Crystals with the Heusler structure and their calculated maximum atomic spin moment and lattice parameter a

Calculated values of the maximum atomic spin moment and lattice parameter a are reported for 11 crystals with the Heusler structure. All calculations were performed with the unnamed code at the PBEsol level.

```
crystal  max. spin moment of an atom (μB)   a (Å)
CrAlFe2                              0.90  5.5965
NdSmZn2                              5.67  7.2217
TiCo2Sn                              1.03  6.0064
TmInAg2                              1.37  6.8931
FeCo2Si                              2.70  5.5476
ZnFeCo2                              2.62  5.6086
MnPd2Ge                              3.74  6.1191
TaFeRu2                              3.17  6.1042
TaAlCo2                              0.99  5.8889
MnCuPd2                              3.79  6.0146
Li2NdSm                              5.96  7.6539
```

Crystals with a larger maximum atomic spin moment tend to show a larger lattice parameter a as well. One counterexample is found in FeCo2Si, whose maximum atomic spin moment is larger than that of TiCo2Sn (2.70 μB against 1.03 μB) while its lattice parameter a is smaller (5.5476 Å against 6.0064 Å). A mean maximum atomic spin moment of 1.83 μB is found for the 4 crystals that contain cobalt, and of 3.51 μB for the others.